## Table of densities of states near the Fermi level for crystals that contain yttrium

For 8 crystals that contain yttrium, the densities of states near the Fermi level were calculated with PBE using SIESTA, and the results are given below. Relaxed structures from r2SCAN served as input for the calculations reported here. Unlike the other columns, the mean atomic mass is determined by the composition alone and does not come from the calculations.

```
crystal,structure,mean atomic mass (u),DOS within 0.2 eV of the Fermi level (states/eV per atom)
YSc2BN4,I4/mmm,30.71,0.03
YTiO3,cubic perovskite,36.95,0.38
BaYCu2O5,P4/mmm,48.15,0.45
LiYGe,P6_3mc,56.16,0.18
YMgGe,P6_3/mmc,61.95,0.49
YGa2,P6/mmm,76.12,0.39
YCdGe,P6_3/mmc,91.32,0.49
Y3PbC,Pm-3m,97.19,0.46
```

A tendency is seen for the mean atomic mass to be higher where the density of states near the Fermi level is higher. Against this tendency, the mean atomic mass of YMgGe (61.95 u) is lower than that of Y3PbC (97.19 u), even though the density of states near the Fermi level of YMgGe (0.49 states/eV per atom) is higher than that of Y3PbC (0.46 states/eV per atom).